## Minimum optical phonon frequency and band gap of crystals of space group Immm

For 9 crystals of space group Immm I calculated the minimum optical phonon frequency and band gap with PBE, using the unnamed plane-wave code, and collected the results below.

\begin{tabular}{lrr}
\hline
crystal & min. optical phonon at Γ (cm⁻¹) & band gap (eV) \\
\hline
CdPb2TeSe2 & 26 & 0.0 \\
Ge3Se2S & -121 & 0.0 \\
Co4RuSi10 & 72 & 0.0 \\
TiVW2O8 & 134 & 0.0 \\
TaNbCoRu5 & 66 & 0.0 \\
Li2PdSe2 & 18 & 0.3 \\
Sc2InN3 & 129 & 1.2 \\
Li2PdO2 & 205 & 1.2 \\
Si3SnO8 & -137 & 3.3 \\
\hline
\end{tabular}

There is no clear trend linking minimum optical phonon frequency to band gap among these crystals. Mean minimum optical phonon frequency: -26 cm⁻¹ for the 3 crystals that contain selenium, 78 cm⁻¹ for all others. The highest minimum optical phonon frequency belongs to Li2PdO2 (205 cm⁻¹), the lowest to Si3SnO8 (-137 cm⁻¹). Heads-up on the table: negative phonon frequencies here mean imaginary ones. A structure that has them is not stable in this form. One caveat: these calculations say nothing about whether every crystal here can be made, and some are known only on paper.